## Calculated minimum optical phonon frequency, shear modulus, Debye temperature and longitudinal speed of sound for crystals that contain palladium

The minimum optical phonon frequency, shear modulus, Debye temperature and longitudinal speed of sound tabulated here were calculated for 8 crystals that contain palladium. The calculations used PET-OMat-S and were run in UPET.

```
crystal       structure  min. optical phonon at Γ (cm⁻¹)  shear modulus (GPa)  elastic Debye temperature (K)  longitudinal speed of sound (km/s)
AgPd3Sn             R3m                             33.8                 12.5                            143                                3.38
In2Ni2Pd           P3m1                             55.2                 31.1                            244                                4.07
Ni2PdPt2           Imm2                             68.2                 60.5                            283                                4.40
Ni5Pd3Si2Ge2       P3m1                             49.3                 34.2                            284                                4.48
NiPdSiGe           Pmm2                            102.4                 50.1                            349                                5.08
Ti3CoPd2Ge3        Amm2                             61.0                 62.8                            384                                5.51
MnFe3Ni3Pd         P4mm                             73.2                 73.3                            423                                5.66
NiPdRu2Si8         P2/m                             44.0                 35.3                            347                                6.01
```

- As a rule, though not without exceptions, the crystals with a higher longitudinal speed of sound are also those with a higher Debye temperature.
- One departure from the trend involves NiPdRu2Si8 and Ti3CoPd2Ge3. The longitudinal speed of sound is 6.01 km/s for NiPdRu2Si8 and 5.51 km/s for Ti3CoPd2Ge3, whereas the Debye temperature is 347 K and 384 K respectively, so the Debye temperature of NiPdRu2Si8 is lower despite its higher longitudinal speed of sound.
- In terms of longitudinal speed of sound, NiPdRu2Si8 (6.01 km/s) and AgPd3Sn (3.38 km/s) mark the two ends of the range.